For 8 crystals of the CdI2 type that contain nickel, the table gives Fermi velocity and lattice parameter a as calculated with PBE in VASP 6.6.1.

| crystal | mean Fermi velocity (×10⁵ m/s) | a (Å) |
|---|---|---|
| Ni2Cu | 2.4 | 2.505 |
| Fe2Ni | 3.0 | 2.522 |
| Ni2Rh | 2.8 | 2.609 |
| Ni2Pd | 2.5 | 2.640 |
| NiRu2 | 3.6 | 2.661 |
| Ni2Pt | 2.8 | 2.662 |
| NiIr2 | 3.8 | 2.700 |
| NiTe2 | 5.5 | 3.886 |

- The Fermi velocity mostly rises with the lattice parameter a: a larger lattice parameter a tends to mean a higher Fermi velocity.
- One exception is Ni2Pd. Its lattice parameter a is larger than that of Fe2Ni, 2.640 Å against 2.522 Å, but its Fermi velocity is lower, 2.5 ×10⁵ m/s against 3.0 ×10⁵ m/s.
- The Fermi velocity ranges from 2.4 ×10⁵ m/s for Ni2Cu to 5.5 ×10⁵ m/s for NiTe2.